For 9 crystals of space group P-43m, formation energy, transverse speed of sound and elastic constant C11 were calculated with LDA using GPAW. The results are listed below.

| crystal | formation energy (eV/atom) | transverse speed of sound (km/s) | C11 (GPa) |
|---|---|---|---|
| Cu3AsSe4 | -0.122 | 1.878 | 99 |
| Cu3PSe4 | -0.115 | 2.089 | 101 |
| NbCu3S4 | -0.698 | 2.617 | 118 |
| Al4As3P | -0.500 | 3.508 | 118 |
| Al4AsP3 | -0.571 | 4.057 | 128 |
| Si7Sn | 0.068 | 4.207 | 142 |
| Si7Ge | 0.006 | 4.708 | 157 |
| InB3N4 | -0.522 | 5.438 | 483 |
| SnC7 | 1.299 | 6.355 | 557 |

The highest transverse speed of sound in the table belongs to SnC7 at 6.355 km/s, the lowest to Cu3AsSe4 at 1.878 km/s. Elastic constant C11 and transverse speed of sound tend to rise together: where elastic constant C11 is higher, transverse speed of sound is usually higher. Averaged over the 3 crystals that contain copper, transverse speed of sound is 2.195 km/s. Over the other crystals it is 4.712 km/s.